### Work function, density of states near the Fermi level and net spin moment per atom across films with (10-10) faces

The table below lists the work function, density of states near the Fermi level and net spin moment per atom of 11 films with (10-10) faces, all calculated with r2SCAN in VASP 6.6.1. Before these calculations, all structures were relaxed with PBEsol.

\begin{tabular}{lrrrrr}
\hline
crystal & crystal structure & film & work function (eV) & DOS within 0.2 eV of the Fermi level (states/eV per atom) & net moment per atom (μB) \\
\hline
Fe5Ge3Sn2(10-10) & – & 7 Å, Sn at the surface & 4.388 & 0.7 & 1.06 \\
Fe5Ge3Pb2(10-10) & – & 7 Å, Pb at the surface & 4.275 & 0.6 & 1.06 \\
CoSn(10-10) & P6/mmm & 10.5 Å & 4.341 & 0.6 & 0.45 \\
MnBi(10-10) & NiAs type & 11.0 Å & 4.329 & 0.4 & 1.85 \\
MnSb(10-10) & NiAs type & 13.8 Å & 4.695 & 0.4 & 1.74 \\
Mn3Sb2As(10-10) & – & 10 Å, As at the surface & 4.707 & 0.4 & 1.78 \\
MnPdGe(10-10) & P-62m & 16.3 Å & 4.482 & 0.4 & 1.24 \\
CrTe(10-10) & NiAs type & 14.0 Å & 4.629 & 0.3 & 1.99 \\
Ba2TiMnTeSe5(10-10) & – & 12 Å, Te at the surface & 4.218 & 0.3 & 0.29 \\
Ba2TiMnSe6(10-10) & P-3m1 & 12.0 Å & 4.164 & 0.2 & 0.29 \\
Ba2TiMnSe5S(10-10) & – & 12 Å, S at the surface & 4.072 & 0.2 & 0.29 \\
\hline
\end{tabular}

A similar work function does not guarantee a similar net spin moment per atom, as CoSn(10-10) and MnBi(10-10) show. Their work function values are 4.341 eV and 4.329 eV, but their net spin moment per atom values are 0.45 μB and 1.85 μB. There is a general tendency for the net spin moment per atom to be larger in crystals whose work function is larger, with some exceptions. MnPdGe(10-10) and MnBi(10-10) break the pattern: MnPdGe(10-10) has the larger work function of the two (4.482 eV versus 4.329 eV), and still its net spin moment per atom (1.24 μB) is smaller than that of MnBi(10-10) (1.85 μB). The 3 crystals that contain selenium have a mean net spin moment per atom of 0.29 μB, while the others average 1.40 μB.